The table lists density of states near the Fermi level and work function for 10 films with (11-20) faces. All values are calculated with rev-vdW-DF2 in CP2K. Before these calculations, all structures were relaxed with r2SCAN.

```
crystal          crystal structure    film  DOS within 0.2 eV of the Fermi level (states/eV per atom)  work function (eV)
MoB2(11-20)                 P6/mmm  10.6 Å                                                       0.51                5.47
Si3Ge2C(11-20)                P3m1   7.3 Å                                                       0.17                4.76
Nb2PC(11-20)              P6_3/mmc   4.9 Å                                                       0.53                4.57
TaWN2(11-20)                 P-6m2   4.3 Å                                                       0.81                4.30
LaHg2(11-20)                P6/mmm  10.0 Å                                                       0.90                4.03
Ta2C(11-20)              CdI2 type   7.7 Å                                                       0.62                3.89
TaNbC(11-20)                  P3m1   4.7 Å                                                       0.88                3.77
LaAlSi2(11-20)               P-3m1   8.3 Å                                                       0.39                3.63
Hf2TiCN2(11-20)               P3m1   9.5 Å                                                       0.39                3.54
Hf3N2(11-20)                  R-3m  11.2 Å                                                       0.45                3.36
```

Here, knowing density of states near the Fermi level says little about work function.